### Computed values of transverse speed of sound, density, Young's modulus and elastic constant C44 for crystals that contain ruthenium

The transverse speed of sound, density, Young's modulus and elastic constant C44 of 7 crystals that contain ruthenium were obtained from WC calculations run in SIESTA 5.4.2, and the results are tabulated here.

| crystal | transverse speed of sound (km/s) | density (g/cm³) | Young's modulus (GPa) | C44 (GPa) |
|---|---|---|---|---|
| ScRu (CsCl type) | 2.809 | 7.6 | 159.46 | 50 |
| ZrRuTe (half-Heusler) | 2.757 | 8.5 | 170.48 | 62 |
| Ni3Ru (Cu3Au type) | 3.161 | 10.3 | 271.63 | 145 |
| HfRuTe (half-Heusler) | 2.353 | 11.0 | 161.36 | 57 |
| Pd3Ru (Cu3Au type) | 2.825 | 12.2 | 257.24 | 134 |
| HfRu (CsCl type) | 2.746 | 14.0 | 272.58 | 87 |
| Pt3Ru (Cu3Au type) | 2.472 | 19.4 | 315.05 | 152 |

- The Young's modulus tended to follow the density. Crystals whose density was higher generally showed a higher Young's modulus.
- One counterexample was HfRuTe, whose density of 11.0 g/cm³ was higher than that of ZrRuTe, at 8.5 g/cm³. Its Young's modulus, 161.36 GPa, was nevertheless lower than the 170.48 GPa found for ZrRuTe.
- For Ni3Ru 10.3 g/cm³, Pd3Ru 12.2 g/cm³, Pt3Ru 19.4 g/cm³, where only one element moved down its group, the density increased step by step.
- Of the crystals in the table, 3 belong to the Cu3Au type. Their density averaged 14.0 g/cm³, whereas the others averaged 10.3 g/cm³.
- Of the crystals in the table, Pt3Ru had the highest density, at 19.4 g/cm³, and ScRu the lowest, at 7.6 g/cm³.